**Fermi velocity and density of states near the Fermi level for a set of elemental crystals**

Below are 8 elemental crystals with their Fermi velocity and density of states near the Fermi level. I computed every value in GPAW 26.7.0 at the r2SCAN level. The structures used here had already been relaxed with PBEsol.

```
crystal      mean Fermi velocity (×10⁵ m/s)  DOS within 0.2 eV of the Fermi level (states/eV per atom)
Ni (hcp)                              2.374                                                       1.71
Y (hcp)                               2.827                                                       1.81
Fe (hcp)                              3.887                                                       1.13
Co (fcc)                              5.219                                                       0.70
Ta (hcp)                              5.222                                                       1.19
Cu (I4/mmm)                          11.418                                                       0.29
Au (I4/mmm)                          14.693                                                       0.26
In (hcp)                             15.122                                                       0.45
```

The density of states near the Fermi level and the Fermi velocity tend to run against each other: where the density of states near the Fermi level is higher, the Fermi velocity is mostly lower. This does not hold for Y and Ni: Y has the higher density of states near the Fermi level of the two, 1.81 states/eV per atom against 1.71 states/eV per atom, and still the higher Fermi velocity, 2.827 ×10⁵ m/s against 2.374 ×10⁵ m/s. The Fermi velocity ranges from 2.374 ×10⁵ m/s for Ni up to 15.122 ×10⁵ m/s for In.